Effective electron mass and band gap of crystals of space group P6_3/mmc that contain oxygen

The effective electron mass and band gap shown for these 9 crystals of space group P6_3/mmc that contain oxygen are calculated values, obtained with PBE in FLEUR MaX-R8.1. All geometries had first been relaxed with PBEsol, a different method from the one used here.

| crystal | electron mass (mₑ) | band gap (eV) |
|---|---|---|
| GaInO3 | 0.196 | 1.593 |
| AlInO3 | 0.273 | 2.377 |
| CsInO2 | 0.296 | 2.208 |
| LuAlO3 | 0.371 | 3.543 |
| YAlO3 | 0.406 | 3.728 |
| LaLuO3 | 0.438 | 3.252 |
| AlAgO2 | 0.502 | 1.612 |
| LiO | 0.921 | 2.236 |
| CuScO2 | 1.001 | 2.347 |

At the top stands YAlO3, whose band gap of 3.728 eV is the largest in the table. At the other end lies GaInO3, at 1.593 eV. In this table, effective electron mass and band gap show no clear relation. Among the 3 crystals that contain indium, the mean band gap is 2.059 eV, compared with 2.786 eV among the others.